### A table of minimum direct gaps for crystals that contain silicon

For this exercise we took 10 crystals that contain silicon and calculated their minimum direct gaps with LDA, using SIESTA. The results are in the table. All structures had been relaxed with PBE before we ran the calculations described here. The mean atomic mass in the table was not a result of the calculations. It followed directly from the chemical formula.

```
crystal    structure  mean atomic mass (u)  minimum direct gap (eV)
Si3N4          I-43d                  20.0                     3.99
ZrSi2C3         P3m1                  30.6                     0.82
TiSi2C3         P3m1                  23.3                     1.10
Si2GeO6         C222                  25.0                     4.32
HfTiSi2O8      I-4m2                  34.2                     2.56
Ti2Si3C5        P3m1                  24.0                     1.10
HfSi2C3         P3m1                  45.1                     1.08
ZnSiO3           R-3                  28.3                     3.87
Si3Sn             R3                  50.7                     0.33
NaAlSiO4        P6_3                  20.3                     3.97
```

Next we compared the minimum direct gap with the mean atomic mass. Crystals with a larger minimum direct gap mostly had a lower mean atomic mass, though not in every case. Not all crystals followed this. Compared with TiSi2C3, ZnSiO3 had a larger minimum direct gap, 3.87 eV against 1.10 eV, and still a higher mean atomic mass, 28.3 u against 23.3 u. Of all the crystals, Si2GeO6 had the largest minimum direct gap (4.32 eV), while Si3Sn had the smallest (0.33 eV).